## Table of hafnium-doped crystals that contain iridium with density of states near the Fermi level and substitution energy

What follows is a table of 6 hafnium-doped crystals that contain iridium. The density of states near the Fermi level and substitution energy in it were calculated at the r2SCAN level with VASP 6.6.1.

| crystal | crystal structure | defect | DOS within 0.4 eV of the Fermi level (states/eV per atom) | substitution energy (eV) |
|---|---|---|---|---|
| Zr2PtIr3Si4 | P-4m2 | Hf-doped, cell of 30 atoms | 0.35 | 0.45 |
| YIr2Si2 | P4/nmm | Hf-doped, cell of 30 atoms | 0.41 | 1.19 |
| NbIr | P4/mmm | Hf-doped, cell of 32 atoms | 0.78 | -0.67 |
| Ta2NbIr | Heusler | Hf-doped, cell of 32 atoms | 0.47 | 0.93 |
| Sc4Ir7Si6 | Im-3m | Hf-doped, cell of 34 atoms | 0.39 | 0.09 |
| YIr2 | cubic Laves | Hf-doped, cell of 24 atoms | 0.71 | 0.68 |

In this table I can't see any clear relation between substitution energy and density of states near the Fermi level. Among the 3 crystals that contain silicon, the mean density of states near the Fermi level is 0.38 states/eV per atom. The remaining crystals give 0.65 states/eV per atom. The density of states near the Fermi level ranges from 0.35 states/eV per atom for Hf-doped Zr2PtIr3Si4 up to 0.78 states/eV per atom for Hf-doped NbIr.

The defect energies are for neutral defects, with atoms taken from or given to the pure elements.